This entry gives Fermi velocity and density of states near the Fermi level for 7 elemental crystals. The values come from SCAN calculations in VASP 6.6.1. The crystal structures come from an earlier relaxation with PBE.

| crystal | structure | mean Fermi velocity (×10⁵ m/s) | DOS within 0.2 eV of the Fermi level (states/eV per atom) |
|---|---|---|---|
| Rh | hcp | 3.9 | 1.64 |
| In | I4_1/amd | 12.7 | 0.56 |
| Sn | I4_1/amd | 13.1 | 0.47 |
| Ge | I4_1/amd | 13.7 | 0.40 |
| S | C2/m | 4.9 | 0.35 |
| Si | I4_1/amd | 13.2 | 0.34 |
| Ag | fcc | 14.5 | 0.26 |

A higher density of states near the Fermi level mostly goes with a lower Fermi velocity in this table. Compare Sn with S. Sn has the higher density of states near the Fermi level (0.47 states/eV per atom against 0.35 states/eV per atom), but its Fermi velocity is higher (13.1 ×10⁵ m/s against 4.9 ×10⁵ m/s). The highest Fermi velocity is that of Ag, at 14.5 ×10⁵ m/s. The lowest Fermi velocity is that of Rh, at 3.9 ×10⁵ m/s.